## Formation energy, elastic constant C44 and transverse speed of sound for a set of crystals that contain sodium

For 13 crystals that contain sodium, formation energy, elastic constant C44 and transverse speed of sound were computed at the PBEsol level using VASP and are summarized in the table.

```
crystal,formation energy (eV/atom),C44 (GPa),transverse speed of sound (km/s)
NaNbO3 (cubic perovskite),-2.5864,76,4.941
NaHF2 (R-3m),-2.2942,6,2.226
NaYS2 (R-3m),-1.8924,27,3.101
Na2NbBiO6 (R3),-1.8818,67,3.367
NaLi2LaSb2 (P-3m1),-0.8394,36,2.612
Na3AsS4 (I-43m),-0.7711,4,1.715
NaGaSe2 (R-3m),-0.7312,24,2.362
NaTiAs (P4/nmm),-0.5793,20,2.241
Na2SnAs2S6 (P-3),-0.5609,11,2.242
NaSbTe2 (R-3m),-0.4384,18,1.807
Na2Mg2CS (P4mm),-0.2218,13,3.349
NaPb3 (P4/mmm),-0.1282,14,0.959
NaBeBi (P6_3/mmc),0.0044,11,2.014
```

A higher elastic constant C44 is mostly accompanied by a higher transverse speed of sound. Compared with NaHF2, NaPb3 has a higher elastic constant C44 (14 GPa against 6 GPa), while its transverse speed of sound is lower (0.959 km/s against 2.226 km/s).

Calculations of this type do not determine synthesisability. Several of the crystals considered may exist only on paper.